## Calculated lattice parameter c, minimum optical phonon frequency and band gap for crystals of space group P6_3mc that contain sulfur

Here are 6 crystals of space group P6_3mc that contain sulfur with their lattice parameter c, minimum optical phonon frequency and band gap. These values come from PBE+D3(BJ) calculations run in GPAW.

| crystal | c (Å) | min. optical phonon at Γ (cm⁻¹) | band gap (eV) |
|---|---|---|---|
| MoSeS | 12.36 | 33.5 | 0.7 |
| Al2SeS | 16.04 | 23.4 | 1.2 |
| Ga2SeS | 15.73 | 20.1 | 1.2 |
| ReSeS | 12.60 | 25.3 | 0.0 |
| WSeS | 12.42 | 28.4 | 0.8 |
| GaInS2 | 15.84 | 21.7 | 1.0 |

In this set, MoSeS has the highest minimum optical phonon frequency, 33.5 cm⁻¹, and Ga2SeS the lowest, 20.1 cm⁻¹. Looking down the columns, crystals with a larger lattice parameter c usually show a lower minimum optical phonon frequency. Compare Al2SeS with Ga2SeS. Although Al2SeS has the larger lattice parameter c, 16.04 Å against 15.73 Å, its minimum optical phonon frequency of 23.4 cm⁻¹ is higher than that of Ga2SeS, 20.1 cm⁻¹.

One thing to watch: band gaps from PBE+D3(BJ) usually fall short of measured ones.